**Calculated values of net spin moment per atom, density and mean nearest-neighbour distance across crystals that contain gold**

The table below lists the net spin moment per atom, density and mean nearest-neighbour distance of 12 crystals that contain gold, calculated with r2SCAN in the unnamed plane-wave code. The mean atomic mass column is taken from the formula rather than from the calculations.

```
crystal            net moment per atom (μB)  density (g/cm³)  mean atomic mass (u)  mean nearest-neighbour distance (Å)
AuIr (WC type)                          0.3           20.367                194.59                                2.771
Au7Mo (Im-3m)                           0.5           17.198                184.34                                2.849
FeAu7 (Im-3m)                           0.4           17.410                179.33                                2.811
TmInAu2 (Heusler)                       0.4           13.408                169.42                                3.009
NiAu2Pt (P-6m2)                         0.2           17.421                161.93                                2.706
MnAu2 (I4/mmm)                          1.4           14.842                149.63                                2.777
CoAu (P4/mmm)                           1.0           14.544                127.95                                2.741
MnAu (CsCl type)                        2.2           12.623                125.95                                2.782
MnAuSb (I-4m2)                          0.0            9.401                124.56                                2.778
Fe2Co3Au3 (P4mm)                        1.5           13.193                109.92                                2.526
In3Co4Au (P-6m2)                        1.0            9.382                 97.15                                2.577
NiAuF6 (R-3)                            0.1            6.194                 46.21                                1.944
```

In terms of net spin moment per atom, the extremes are MnAu (2.2 μB) and MnAuSb (0.0 μB). Within this set, knowing the mean atomic mass of a crystal says little about its net spin moment per atom. Averaged over the 3 crystals that contain manganese, the net spin moment per atom is 1.2 μB. The remaining crystals average 0.6 μB.